# Crystals that contain oxygen: computed band gaps

The table lists the band gaps of 13 crystals that contain oxygen, which we calculate with SCAN in VASP 6.6.1. A relaxation with r2SCAN precedes these calculations and fixes the structures. The column for the mean atomic mass follows from each formula and needs no calculation.

```
crystal        structure  mean atomic mass (u)  band gap (eV)
Hf5SN5O               Cm                    84          0.000
Ag2O           CdI2 type                    77          0.000
ZrHfSnPb3O9           Pm                    77          3.102
HfO2              P6_222                    70          4.891
Ba4Hf2TiSnO12     I4/mmm                    63          3.302
Lu2TaNbO8             P2                    63          3.977
In2CdGeO6          P-6m2                    51          0.000
LaYMgO4             Aem2                    45          4.312
Sr2TiNbO6         P4/mmm                    41          0.000
CaZnO2          I4_1/amd                    34          2.931
CaNiO2            P4/mmm                    33          0.000
MgZnSiO4            C2/m                    26          3.994
TiSiO4            Pmc2_1                    23          4.154
```

Close values of the band gap (3.977 eV for Lu2TaNbO8, 3.994 eV for MgZnSiO4) do not bring close values of the mean atomic mass, which are 63 u and 26 u. For these crystals, knowing the band gap tells us little about the mean atomic mass.